**Table of mean nearest-neighbour distance, band gap and ionisation energy for single layers**

We calculated the mean nearest-neighbour distance, band gap and ionisation energy of 7 single layers with PBEsol+U in VASP. The table reports the results.

| crystal | mean nearest-neighbour distance (Å) | band gap (eV) | ionisation energy (eV) |
|---|---|---|---|
| ZnCl2 | 2.42 | 5.01 | 7.83 |
| NiBr2 | 2.52 | 2.12 | 6.62 |
| CrClO | 2.11 | 1.76 | 6.87 |
| WMoS4 | 2.40 | 1.76 | 5.81 |
| WMoS2O2 | 2.14 | 1.23 | 5.60 |
| WMoO4 | 2.02 | 1.09 | 6.62 |
| CrGaS2I2 | 2.53 | 0.48 | 5.78 |

The ionisation energy is highest for ZnCl2 (7.83 eV). It is lowest for WMoS2O2 (5.60 eV). As a rule, a larger band gap goes with a higher ionisation energy, though the rule need not hold for every pair. NiBr2 and CrClO form an exception. The band gap of NiBr2 (2.12 eV) is larger than that of CrClO (1.76 eV). Even so, the ionisation energy of NiBr2 (6.62 eV) is lower than that of CrClO (6.87 eV). A mean ionisation energy of 5.73 eV holds for the 3 crystals that contain sulfur. The rest have a mean of 6.99 eV.